Computed mean nearest-neighbour distance, density and density of states near the Fermi level across crystals that contain boron

The table lists the mean nearest-neighbour distance, density and density of states near the Fermi level of 15 crystals that contain boron, calculated with rev-vdW-DF2 in VASP 6.6.1. Unlike the other columns, the mean atomic mass comes from the formula alone.

| crystal | structure | mean nearest-neighbour distance (Å) | density (g/cm³) | mean atomic mass (u) | DOS within 0.2 eV of the Fermi level (states/eV per atom) |
|---|---|---|---|---|---|
| ScBN2 | Aem2 | 1.6080 | 3.6 | 20.95 | 0.05 |
| GaB3Sb2N2 | R3m | 1.8206 | 5.6 | 46.71 | 0.13 |
| LaB6 | Pm-3m | 1.8510 | 4.8 | 29.11 | 0.14 |
| InB3As2N2 | P3m1 | 1.9913 | 5.4 | 40.64 | 0.15 |
| B3SbN4 | Pm | 1.5621 | 4.6 | 26.28 | 0.18 |
| InB4As5 | R3m | 2.1392 | 5.3 | 53.27 | 0.21 |
| BSbN2 | R3m | 1.7347 | 6.2 | 40.15 | 0.24 |
| NiB | Cmcm | 1.9383 | 7.2 | 34.75 | 0.30 |
| WB | I4_1/amd | 2.1078 | 15.5 | 97.33 | 0.31 |
| InBSb2 | Pmma | 2.4650 | 5.8 | 92.29 | 0.32 |
| GaBSb2 | Aem2 | 2.3843 | 6.2 | 81.01 | 0.35 |
| GaBSbAs | R3m | 2.2700 | 5.7 | 69.30 | 0.38 |
| Al2B2SbN3 | P-6m2 | 2.1770 | 3.5 | 29.92 | 0.50 |
| NiBPN | P-6m2 | 1.8176 | 3.5 | 28.62 | 0.53 |
| FeB | I4_1/amd | 1.9644 | 7.0 | 33.33 | 0.73 |

InBSb2 has the largest mean nearest-neighbour distance (2.4650 Å), while B3SbN4 has the smallest mean nearest-neighbour distance (1.5621 Å). As a tendency, a higher mean atomic mass goes with a larger mean nearest-neighbour distance. Compare GaB3Sb2N2 with Al2B2SbN3: the mean atomic mass is 46.71 u against 29.92 u, so higher for GaB3Sb2N2, while the mean nearest-neighbour distance of GaB3Sb2N2 is smaller, 1.8206 Å against 2.1770 Å.